The entries in the table are the mean nearest-neighbour distance, formation energy and effective electron mass of 6 crystals of three elements, computed with r2SCAN in VASP 6.6.1. The column with the mean atomic mass is taken from the formula of each crystal rather than computed.

```json
[
  {"crystal": "ZrSi3O8", "structure": "C2/m", "mean nearest-neighbour distance (Å)": 1.80, "mean atomic mass (u)": 25, "formation energy (eV/atom)": -2.97, "electron mass (mₑ)": 1.300},
  {"crystal": "ZrHf3O8", "structure": "C222", "mean nearest-neighbour distance (Å)": 2.05, "mean atomic mass (u)": 63, "formation energy (eV/atom)": -3.86, "electron mass (mₑ)": 0.647},
  {"crystal": "NaSbO3", "structure": "R-3", "mean nearest-neighbour distance (Å)": 2.05, "mean atomic mass (u)": 39, "formation energy (eV/atom)": -1.86, "electron mass (mₑ)": 0.408},
  {"crystal": "Ca3SeS2", "structure": "P-6m2", "mean nearest-neighbour distance (Å)": 2.88, "mean atomic mass (u)": 44, "formation energy (eV/atom)": -2.33, "electron mass (mₑ)": 0.605},
  {"crystal": "CsSnP", "structure": "P6_3mc", "mean nearest-neighbour distance (Å)": 2.93, "mean atomic mass (u)": 94, "formation energy (eV/atom)": -0.41, "electron mass (mₑ)": 0.161},
  {"crystal": "LiAlSe2", "structure": "Pna2_1", "mean nearest-neighbour distance (Å)": 2.43, "mean atomic mass (u)": 48, "formation energy (eV/atom)": -1.28, "electron mass (mₑ)": 0.284}
]
```

On the whole, the formation energy is lower where the effective electron mass is larger. ZrSi3O8 and ZrHf3O8 show that the rule can fail. The effective electron mass is larger for ZrSi3O8 (1.300 mₑ) than for ZrHf3O8 (0.647 mₑ), whereas the formation energy is higher for ZrSi3O8 (-2.97 eV/atom) than for ZrHf3O8 (-3.86 eV/atom).